# Results for crystals of three elements (band gaps)

I calculated the band gaps of 17 crystals of three elements with r2SCAN+D3(BJ), using VASP 6.6.1, and the values are collected in the table below. All structures had been relaxed with r2SCAN first, and I used them as they were. Keep in mind that the mean atomic mass is not a computed result. It is fixed by the composition.

```
crystal	mean atomic mass (u)	band gap (eV)
LaAlGe (I4_1md)	79.51	0.0
Zn2PbN2 (P2/m)	73.19	0.0
GePb3C2 (P6_3mc)	119.71	0.0
GaInTe2 (R-3m)	109.94	0.0
In4SbN3 (Pmm2)	77.88	0.0
In6As5P (Cm)	91.21	0.2
GaInP2 (Cm)	61.62	0.8
Al3GaSb4 (R3m)	79.71	0.9
Ga6As5P (Cm)	68.66	1.1
AlIn5P6 (Cm)	65.58	1.4
K5NaSe3 (P-62m)	50.60	1.6
Al6As5P (Cm)	47.29	1.8
Cs2SnBr6 (Fm-3m)	95.99	1.8
MgSnO2 (P2_1/m)	43.75	2.1
SrSnO3 (cubic perovskite)	50.87	2.2
SrSnO3 (Pnma)	50.87	2.6
CaSO4 (Cmcm)	22.69	6.9
```

The band gap goes down with each heavier member of the group: Al6As5P 1.8 eV, Ga6As5P 1.1 eV, In6As5P 0.2 eV. Where the band gap is larger, the mean atomic mass is mostly lower. I'd point out Cs2SnBr6 and GaInP2 as a counterexample. Cs2SnBr6 has a band gap of 1.8 eV and GaInP2 one of 0.8 eV, while their mean atomic masses are 95.99 u and 61.62 u, so the mean atomic mass of Cs2SnBr6 is higher. Among the 4 crystals that contain oxygen, the mean band gap is 3.5 eV, compared with 0.7 eV for the remaining ones.